The table below lists 10 crystals that contain iron. For each crystal it gives the net spin moment per atom, Fermi velocity, density of states near the Fermi level and mean nearest-neighbour distance. All values were calculated with rev-vdW-DF2 in VASP.

```
crystal    structure  net moment per atom (μB)  mean Fermi velocity (×10⁵ m/s)  DOS within 0.2 eV of the Fermi level (states/eV per atom)  mean nearest-neighbour distance (Å)
FePt       CsCl type                      1.68                           3.048                                                        1.4                                 2.63
FePt3     Cu3Au type                      1.07                           3.036                                                        1.2                                 2.75
FeCo3     Cu3Au type                      1.82                           3.108                                                        1.1                                 2.48
FeNi         WC type                      1.53                           3.105                                                        1.0                                 2.49
FeBr2          P-3m1                      1.33                           1.228                                                        0.9                                 2.60
ZnFePBr          R3m                      0.68                           2.132                                                        0.9                                 2.48
FeNi2         I4/mmm                      1.24                           3.488                                                        0.9                                 2.48
FeTe          P4/nmm                      0.99                           2.890                                                        0.7                                 2.57
MnFeTeSe        Pmm2                      0.91                           3.318                                                        0.6                                 2.43
CdFeO2        P4/mmm                      0.79                           3.287                                                        0.6                                 2.07
```

Now compare the density of states near the Fermi level with the net spin moment per atom. Crystals with a higher density of states near the Fermi level mostly have a larger net spin moment per atom as well. This is a tendency, not a strict rule. Here is one exception. The density of states near the Fermi level of FePt3 is 1.2 states/eV per atom, and that of FeNi is 1.0 states/eV per atom. So FePt3 has the higher density of states near the Fermi level. But the net spin moment per atom of FePt3 is smaller: 1.07 μB, compared with 1.53 μB for FeNi. Which crystal has the largest net spin moment per atom? The answer is FeCo3, with 1.82 μB. The smallest net spin moment per atom is found for ZnFePBr, with 0.68 μB.